## The maximum atomic spin moment, mean nearest-neighbour distance and density of states near the Fermi level of films with (100) faces

For 11 films with (100) faces, we calculated the maximum atomic spin moment, mean nearest-neighbour distance and density of states near the Fermi level with PBE, using the unnamed code. The results are collected in the table below.

```
crystal,crystal structure,film,max. spin moment of an atom (μB),mean nearest-neighbour distance (Å),DOS within 0.2 eV of the Fermi level (states/eV per atom)
TiVO4(100),I-4m2,5.6 Å,0.67,1.845,0.256
TiNbO4(100),P-42_1m,4.8 Å,0.26,1.882,0.519
FeMoAs2(100),Pmn2_1,8.4 Å,2.27,2.410,0.811
VO2(100),P4_2/mnm,13.7 Å,0.99,1.860,0.456
Fe3Co2Pt(100),P2/m,19.0 Å,2.96,2.456,0.749
Mn4Al2SbAs(100),–,"10 Å, As at the surface",3.29,2.540,0.654
Fe3C(100),Pnma,7.5 Å,2.57,1.959,0.909
FeNiB2(100),I-4m2,4.4 Å,1.97,1.920,0.603
NbMnGe2Pb2(100),–,"8 Å, Pb at the surface",2.61,2.746,0.840
FeCoB2(100),Pmn2_1,4.5 Å,1.80,1.939,0.644
Mn2AlSb(100),–,"10 Å, Sb at the surface",3.25,2.557,0.708
```

Crystals with a larger maximum atomic spin moment tend to have a larger mean nearest-neighbour distance as well, though not necessarily without exceptions. One departure concerns Mn4Al2SbAs(100) and NbMnGe2Pb2(100). With 3.29 μB, Mn4Al2SbAs(100) has a larger maximum atomic spin moment than NbMnGe2Pb2(100) with 2.61 μB, but its mean nearest-neighbour distance is smaller: 2.540 Å compared with 2.746 Å. Fe3C(100) (2.57 μB) and NbMnGe2Pb2(100) (2.61 μB) match closely in maximum atomic spin moment. Their mean nearest-neighbour distance, however, is 1.959 Å and 2.746 Å, respectively. At the top end of the mean nearest-neighbour distance values sits NbMnGe2Pb2(100) with 2.746 Å. At the bottom end is TiVO4(100) with 1.845 Å.